### Maximum gap near the Fermi level and defect formation energy for copper interstitials: calculated values

The table below lists maximum gap near the Fermi level and defect formation energy for 10 copper interstitials, all calculated with r2SCAN in VASP.

```
crystal    crystal structure                             defect  max. gap near the Fermi level (eV)  defect formation energy (eV)
AlGa2N3                   Cm  Cu interstitial, cell of 37 atoms                               2.633                         6.606
K2O             antifluorite  Cu interstitial, cell of 49 atoms                               1.277                         2.880
Si4SnC5                  R3m  Cu interstitial, cell of 41 atoms                               1.259                         5.481
Pb7TeSeS5                R3m  Cu interstitial, cell of 43 atoms                               0.760                         1.263
ZnGeP2                 I-42d  Cu interstitial, cell of 33 atoms                               0.931                         2.122
Ga2AsP                    Pm  Cu interstitial, cell of 25 atoms                               0.670                         2.286
AlIn2N3                   Cm  Cu interstitial, cell of 37 atoms                               0.939                         3.872
Cs2SiF6                Fm-3m  Cu interstitial, cell of 37 atoms                               2.192                         3.837
KH                 rock salt  Cu interstitial, cell of 33 atoms                               2.382                         2.349
HfC              zinc blende  Cu interstitial, cell of 33 atoms                               0.623                        -0.386
```

- Looking at the maximum gap near the Fermi level, the Cu interstitial in AlGa2N3 sits at the top with 2.633 eV, while the Cu interstitial in HfC is at the bottom with 0.623 eV.
- On the whole, the maximum gap near the Fermi level follows the defect formation energy: a crystal with a higher defect formation energy usually has a larger maximum gap near the Fermi level.
- Look at the Cu interstitial in Si4SnC5 and the Cu interstitial in KH to see that the rule is not strict: the Cu interstitial in Si4SnC5 has a higher defect formation energy (5.481 eV against 2.349 eV), but a smaller maximum gap near the Fermi level (1.259 eV against 2.382 eV).
- With defect formation energies of 3.872 eV and 3.837 eV, the Cu interstitial in AlIn2N3 and the Cu interstitial in Cs2SiF6 are almost alike in this respect, yet their maximum gaps near the Fermi level differ clearly (0.939 eV and 2.192 eV).

We treat neutral defects only, with energies given for exchange of atoms with the pure elements.